This table gives change in volume per atom and distance to the site's neighbours for 10 tellurium-doped crystals that contain arsenic. Calculations done in tblite 0.8.0 at the GFN1-xTB level.

\begin{tabular}{lrrrr}
\hline
crystal & crystal structure & defect & change in volume (\%) & mean distance to neighbours (Å) \\
\hline
InAs & wurtzite & Te-doped, cell of 36 atoms & 0.5 & 2.88 \\
In4SbAs3 & P-43m & Te-doped, cell of 32 atoms & 0.9 & 2.85 \\
In6SbAs2P3 & P3m1 & Te-doped, cell of 36 atoms & 1.7 & 2.85 \\
AlIn2AsP2 & P3m1 & Te-doped, cell of 24 atoms & 2.1 & 2.84 \\
GaAs & I-4m2 & Te-doped, −3\% biaxial strain in the (001) plane, cell of 32 atoms & 2.1 & 2.71 \\
GaInAsP & Cm & Te-doped, cell of 24 atoms & 2.2 & 2.79 \\
Al3Ga3As5P & P3m1 & Te-doped, cell of 48 atoms & 2.3 & 2.73 \\
Al5As3P2 & R3m & Te-doped, cell of 30 atoms & 4.0 & 2.63 \\
Al4Ga2As3P3 & Pm & Te-doped, cell of 24 atoms & 4.1 & 2.68 \\
AlGa2AsP2 & P3m1 & Te-doped, cell of 24 atoms & 4.5 & 2.70 \\
\hline
\end{tabular}

Crystals with a larger distance to the site's neighbours mostly have a smaller change in volume per atom. Not without exceptions. Not all pairs follow. For Te-doped AlGa2AsP2, distance to the site's neighbours is 2.70 Å and change in volume per atom is 4.5 %. For Te-doped Al5As3P2, distance to the site's neighbours is 2.63 Å and change in volume per atom is 4.0 %. So the larger distance to the site's neighbours comes with the larger change in volume per atom here.